## Calculated band gaps of crystals that contain gallium

Calculations with revPBE in Quantum ESPRESSO 7.5 were made for 6 crystals that contain gallium, and the band gaps obtained from them are listed below. Relaxation of the crystal structures had been carried out earlier, with PBEsol. The mean atomic mass listed in the table followed from the formula alone, not from the calculations.

| crystal | structure | band gap (eV) | mean atomic mass (u) |
|---|---|---|---|
| Al2GaB2N5 | R3m | 2.762 | 22 |
| Al4GaIn3O12 | R3 | 2.869 | 36 |
| Ga2O3 | C2/m | 2.469 | 37 |
| Y5GaN6 | P-6m2 | 1.087 | 50 |
| CsGaRu2O6 | P4/mmm | 0.000 | 50 |
| AlGa2AsP2 | I-4m2 | 1.512 | 51 |

Of all the crystals listed, Al4GaIn3O12 had the largest band gap and CsGaRu2O6 the smallest. Crystals with a higher mean atomic mass tended to have a smaller band gap. One exception was AlGa2AsP2: its mean atomic mass was higher than that of CsGaRu2O6 (51 u against 50 u), yet its band gap, 1.512 eV, was larger than the 0.000 eV of CsGaRu2O6. Splitting the table into the 3 crystals that contain aluminium and the rest gave mean values of the band gap of 2.381 eV and 1.185 eV, respectively.